Poisson's ratio, elastic constant C13 and entropy at 298 K were calculated for 7 crystals that contain oxygen with PET-OMAD-S in UPET 0.3.1 and are collected below.

| crystal | Poisson's ratio | C13 (GPa) | entropy at 298 K (J/(K·mol of atoms)) |
|---|---|---|---|
| CdO (P4_2/mnm) | 0.4202 | 96.86 | 30.1 |
| BaHgO2 (R-3m) | 0.3803 | 42.17 | 35.0 |
| GeSnO4 (I4_1/a) | 0.3714 | 122.26 | 17.9 |
| RbTlO2 (R-3m) | 0.3351 | 45.91 | 31.7 |
| Ba2WMoO8 (I-4) | 0.3202 | 41.75 | 26.0 |
| ScPO4 (I4_1/amd) | 0.2745 | 114.02 | 14.1 |
| MgSnB2O6 (R-3) | 0.2503 | 72.36 | 13.3 |

The highest Poisson's ratio belongs to CdO (0.4202) and the lowest to MgSnB2O6 (0.2503). In most rows a higher entropy at 298 K goes with a higher Poisson's ratio. BaHgO2 vs CdO: the entropy at 298 K of BaHgO2 is higher (35.0 J/(K·mol of atoms) vs 30.1 J/(K·mol of atoms)), its Poisson's ratio lower (0.3803 vs 0.4202). Contrary to the trend.